**Density of states near the Fermi level, work function, band gap and mean nearest-neighbour distance in a set of films that contain zinc**

Calculations with PBE in GPAW 26.7.0 provide the density of states near the Fermi level, work function, band gap and mean nearest-neighbour distance of 15 films that contain zinc, which are given in the table below.

```
crystal          crystal structure                     film  DOS within 0.2 eV of the Fermi level (states/eV per atom)  work function (eV)  band gap (eV)  mean nearest-neighbour distance (Å)
Ca2ZnPt(010)                  Amm2                    8.5 Å                                                      0.534                3.02            0.0                                 2.73
BaZn2Ga2(100)               P4/nmm                    4.5 Å                                                      0.604                3.09            0.0                                 2.73
BaZn2Al2(100)                    –   9 Å, Zn at the surface                                                      0.564                3.32            0.0                                 2.82
MgZn(001)                     C2/m                   18.4 Å                                                      0.359                3.70            0.0                                 2.78
SrZnPdSi2(100)               I-4m2                    6.4 Å                                                      0.411                3.80            0.0                                 2.59
ZnGa8Pt(010)                  C222                   17.3 Å                                                      0.359                4.02            0.0                                 2.58
Li2ZnSi3(11-20)               P3m1                    8.1 Å                                                      0.274                4.06            0.0                                 2.48
NbZn3(111)              Cu3Au type                    6.8 Å                                                      0.970                4.09            0.0                                 2.71
MnZn(110)                CsCl type                    4.2 Å                                                      1.433                4.45            0.0                                 2.63
Ti2ZnSi(110)                  Pmmm                    9.0 Å                                                      1.063                4.48            0.0                                 2.65
ZnInNiSb(11-20)               P3m1                    6.4 Å                                                      0.672                4.51            0.0                                 2.55
ZnGa4PtGe4(010)                  –  12 Å, Ge at the surface                                                      0.429                4.64            0.0                                 2.62
ZnRhIrGe(110)                F-43m                    8.6 Å                                                      0.521                4.95            0.0                                 2.56
ZnCuS2(010)                 Pmc2_1                   19.5 Å                                                      0.712                5.68            0.0                                 2.28
MgZnCuO3(001)                    –   9 Å, Cu at the surface                                                      0.749                5.69            0.0                                 2.07
```

As the work function increases, the mean nearest-neighbour distance mostly decreases. ZnGa4PtGe4(010) and Li2ZnSi3(11-20) form an exception: with work function values of 4.64 eV and 4.06 eV, the mean nearest-neighbour distance of ZnGa4PtGe4(010) (2.62 Å) is larger than that of Li2ZnSi3(11-20) (2.48 Å). A further exception is found when Ti2ZnSi(110) is compared with ZnGa8Pt(010): Ti2ZnSi(110) has the larger work function (4.48 eV against 4.02 eV), yet its mean nearest-neighbour distance is larger than that of ZnGa8Pt(010) (2.65 Å against 2.58 Å). The mean nearest-neighbour distance is largest for BaZn2Al2(100), at 2.82 Å, and smallest for MgZnCuO3(001), at 2.07 Å.